**Results for point defects in crystals that contain selenium: change in volume per atom and distance to the site's neighbours**

We calculated the change in volume per atom and distance to the site's neighbours of 12 point defects in crystals that contain selenium with rev-vdW-DF2, using VASP. The values are collected below.

| crystal | crystal structure | defect | change in volume (%) | mean distance to neighbours (Å) |
|---|---|---|---|---|
| TaNbTe2SeS | P3m1 | N-doped, cell of 36 atoms | -0.58 | 2.03 |
| GeSnSe2 | Pmn2_1 | 12.5% Al | -2.09 | 2.51 |
| Ga3In5Se5S3 | Cm | 20% Cd | -0.35 | 2.59 |
| Hf2SeS3 | P3m1 | Cl-doped, cell of 24 atoms | -0.16 | 2.66 |
| Pt3TeSe5 | P31m | Ag-doped, cell of 27 atoms | 0.35 | 2.70 |
| Se5S | P1 | 10% Sb | 0.87 | 2.71 |
| Pt2TeSe3 | P3m1 | 3.7% I | 1.04 | 2.73 |
| Sn2Se3S | P2_1/m | 25% In | -3.69 | 2.74 |
| Ga2TeSe | R3m | 25% Bi, −1.2% biaxial strain in the (0001) plane | 1.44 | 2.75 |
| WMoTe2Se2 | Pm | 25% I | 6.36 | 2.85 |
| W4Te3Se2S3 | Pm | 12.5% Sb | 2.56 | 2.87 |
| Mo2Te3Se | Pmm2 | 12.5% Bi | 4.62 | 2.98 |

Crystals with a larger change in volume per atom mostly have a larger distance to the site's neighbours as well. Compare Cl-doped Hf2SeS3 and Sn2Se3S with 25% In: the change in volume per atom of Cl-doped Hf2SeS3 is larger (-0.16 % against -3.69 %), while its distance to the site's neighbours of 2.66 Å is smaller than the 2.74 Å of Sn2Se3S with 25% In. The largest distance to the site's neighbours in the table belongs to Mo2Te3Se with 12.5% Bi (2.98 Å), the smallest to N-doped TaNbTe2SeS (2.03 Å).